# Table of band gaps for crystals that contain aluminium

The following table holds calculated values. It gives the band gaps for 12 crystals that contain aluminium. The calculations used revPBE+D3(BJ) in GPAW. All structures had already been relaxed with PBE. This is a different method from the one used for the values. The mean atomic mass is not a result of the calculations. It follows from the formula of each crystal.

```
crystal     structure  band gap (eV)  mean atomic mass (u)
LuAlGa2O6          R3            3.3                 43.74
Al2GaInO6          R3            3.0                 33.45
AlAgS2          I-42d            2.0                 49.74
AlGa2P3          C222            1.7                 43.23
Al2Ga2AsP3       Amm2            1.5                 45.16
AlAgSe2         I-42d            1.2                 73.20
LuAlGa2S6          R3            1.2                 53.38
AlAgTe2         I-42d            1.1                 97.51
Al4Sb3As        P-43m            0.8                 68.52
AlInCu2Se4      P-3m1            0.6                 73.10
Al2CuAg2         Immm            0.0                 66.65
La2AlCu        P4/mmm            0.0                 92.09
```

Going down the group in AlAgS2 2.0 eV, AlAgSe2 1.2 eV, AlAgTe2 1.1 eV, the band gap decreases step by step. Crystals with a larger band gap mostly have a lower mean atomic mass. AlAgTe2 and Al2CuAg2 go against this tendency. The band gap of AlAgTe2 is larger, at 1.1 eV against 0.0 eV. Yet its mean atomic mass is higher, at 97.51 u against 66.65 u. The tendency also fails for AlAgSe2 and Al4Sb3As. Here AlAgSe2 has a larger band gap (1.2 eV versus 0.8 eV). Its mean atomic mass, however, is higher (73.20 u versus 68.52 u). Consider the 3 crystals that contain copper. Their band gap has a mean of 0.2 eV. The other crystals have a mean band gap of 1.8 eV.

Measured band gaps are usually larger than those from revPBE+D3(BJ).